### Values of Poisson's ratio and lattice parameter a in crystals of space group P2_13 that contain silicon

For 7 crystals of space group P2_13 that contain silicon, the Poisson's ratio and lattice parameter a were calculated with PET-OMAD-S in UPET 0.3.1 and are given below.

\begin{tabular}{lrr}
\hline
crystal & Poisson's ratio & a (Å) \\
\hline
CoSi & 0.275 & 4.38 \\
FeSi & 0.250 & 4.40 \\
RuSi & 0.306 & 4.69 \\
TcSi & 0.307 & 4.73 \\
OsSi & 0.354 & 4.74 \\
ReSi & 0.327 & 4.76 \\
PdSi & 0.403 & 4.81 \\
\hline
\end{tabular}

Crystals with a larger lattice parameter a tend to have a higher Poisson's ratio as well. FeSi and CoSi do not follow this: FeSi has the larger lattice parameter a (4.40 Å against 4.38 Å), but its Poisson's ratio is lower (0.250 against 0.275).